Each row is one of 12 point defects in crystals that contain tin. The columns give the change in volume per atom, density of states near the Fermi level and distance to the site's neighbours. These were calculated in CP2K with LDA.

| crystal | crystal structure | defect | change in volume (%) | DOS within 0.4 eV of the Fermi level (states/eV per atom) | mean distance to neighbours (Å) |
|---|---|---|---|---|---|
| SiGeSn | P3m1 | 12.5% Ga | -2.0 | 0.113 | 2.4030 |
| SiGe3Sn2 | P3m1 | Al-doped, cell of 24 atoms | -1.6 | 0.142 | 2.4306 |
| Ge4Sn | R3m | As-doped, cell of 30 atoms | -0.6 | 0.129 | 2.4726 |
| Si3Ge3Sn2 | R3m | 16.7% Ga | -0.1 | 0.123 | 2.5513 |
| AgSnSe2 | R-3m | 25% Ti | -2.3 | 0.301 | 2.6322 |
| SiGeSn2 | R3m | 14.3% In | 0.9 | 0.137 | 2.6588 |
| Si3GeSnC3 | P3m1 | Sb-doped, cell of 32 atoms | 0.8 | 0.187 | 2.6632 |
| TiSnSe4 | P2/m | Sb-doped, cell of 24 atoms | 0.4 | 0.348 | 2.7369 |
| TiSn3Se8 | C2/m | 12.5% Sb | 4.0 | 0.297 | 2.7705 |
| CdSn2As2 | R-3m | 25% Mg | -0.2 | 0.270 | 2.8325 |
| Ge2Sn3 | Cm | 25% Si | -1.3 | 0.418 | 2.9352 |
| Sn2TeSeS2 | P3m1 | Sb-doped, −2% biaxial strain in the (0001) plane, cell of 24 atoms | 2.0 | 0.284 | 2.9410 |

The distance to the site's neighbours and the density of states near the Fermi level tend to rise together. A larger distance to the site's neighbours mostly goes with a higher density of states near the Fermi level. The tendency does not hold for CdSn2As2 with 25% Mg and AgSnSe2 with 25% Ti. The distance to the site's neighbours of CdSn2As2 with 25% Mg is larger (2.8325 Å, against 2.6322 Å for AgSnSe2 with 25% Ti). Its density of states near the Fermi level is lower (0.270 states/eV per atom, against 0.301 states/eV per atom). Compare also Sb-doped Sn2TeSeS2 with Sb-doped TiSnSe4. Sb-doped Sn2TeSeS2 has the larger distance to the site's neighbours of the two (2.9410 Å and 2.7369 Å). Even so, the density of states near the Fermi level of Sb-doped Sn2TeSeS2 is lower: 0.284 states/eV per atom, against 0.348 states/eV per atom for Sb-doped TiSnSe4.